## Band gaps across a set of crystals of space group C2 that contain oxygen

In this section we turn to 17 crystals of space group C2 that contain oxygen, whose band gaps were calculated with GLLB-SC using GPAW 26.7.0 and are set out in the table below. All structures had first been relaxed with PBEsol, and the present calculations were carried out on these relaxed structures. The column of mean atomic masses is derived from the formulae and does not depend on the calculations.

| crystal | band gap (eV) | mean atomic mass (u) |
|---|---|---|
| Ta2ZnO6 | 6.2 | 58 |
| HfTiO4 | 4.7 | 48 |
| NaLiTa2Ge2O10 | 6.0 | 44 |
| Li2TaNbO6 | 6.4 | 38 |
| AlB2BiO6 | 7.1 | 35 |
| WSi3O8 | 3.2 | 33 |
| TiGe2O6 | 7.0 | 32 |
| SiGe3O8 | 6.8 | 31 |
| Si2SnO6 | 6.4 | 30 |
| ZrSi2GeO8 | 7.9 | 29 |
| Ti3GeO8 | 6.0 | 29 |
| LiScAs2O7 | 6.5 | 29 |
| YScSi2O7 | 8.5 | 27 |
| Si3GeO8 | 8.3 | 24 |
| TiSi2O6 | 6.9 | 22 |
| SiO2 | 10.3 | 20 |
| Si3CO8 | 9.9 | 19 |

Of the crystals listed, SiO2 has the largest band gap, 10.3 eV, and WSi3O8 the smallest, at 3.2 eV. Comparing the mean atomic mass with the band gap, one finds that a higher mean atomic mass goes with a smaller band gap in most of the table. Compare AlB2BiO6 and Ti3GeO8. Although the mean atomic mass of AlB2BiO6 is higher (35 u against 29 u), its band gap (7.1 eV) is larger than the 6.0 eV of Ti3GeO8.